## A table of band gap and surface energy for films that contain cadmium

Collected here are the band gap and surface energy of 8 films that contain cadmium, as obtained from LDA calculations in Quantum ESPRESSO 7.5.

| crystal | crystal structure | film | band gap (eV) | surface energy (J/m²) |
|---|---|---|---|---|
| Mg2CdO3(10-10) | P-3m1 | 5.3 Å | 0.00 | 2.51 |
| CdNiO2(11-20) | P3m1 | 9.8 Å | 0.00 | 0.62 |
| CdNiPt2(010) | C2/m | 8.3 Å | 0.00 | 2.15 |
| SrMgScCd(110) | P4mm | 10.4 Å | 0.00 | 0.80 |
| CdSb(010) | Pbca | 8.2 Å | 0.55 | 0.46 |
| CdSe(10-10) | wurtzite | 14.8 Å | 0.90 | 0.39 |
| CdTe(110) | zinc blende | 9.1 Å | 1.36 | 0.34 |
| CdHgAsI(11-20) | R3m | 6.7 Å | 1.47 | 0.22 |

The surface energy spans from 0.22 J/m² for CdHgAsI(11-20) up to 2.51 J/m² for Mg2CdO3(10-10). In most cases, a crystal with a larger band gap has a lower surface energy.